Each row gives one of 9 crystals of space group P-3m1 that contain oxygen. The columns hold the band gap, formation energy and density, as calculated with PBE in VASP 6.6.1.

```
crystal     band gap (eV)  formation energy (eV/atom)  density (g/cm³)
Na2FeCoO4           0.000                      -1.327            4.521
AlGa3Au4O8          0.000                      -1.337            9.746
NaAlGaAgO4          0.374                      -1.736            5.031
LaGa2BiO6           2.232                      -2.016            6.804
ScAlIn2O4           0.000                      -2.251            5.625
Li3Ta2NbO9          1.963                      -2.554            5.498
Li2ScAlO4           3.466                      -2.638            2.724
Sr3Ti2SnO9          2.481                      -2.832            5.380
BaSr2Ti3O9          1.760                      -3.131            5.297
```

Sorting by formation energy roughly sorts by band gap in the opposite direction. The match is not exact. Compare NaAlGaAgO4 with ScAlIn2O4. The formation energy of NaAlGaAgO4 is higher, at -1.736 eV/atom versus -2.251 eV/atom. Its band gap, at 0.374 eV versus 0.000 eV, is larger all the same.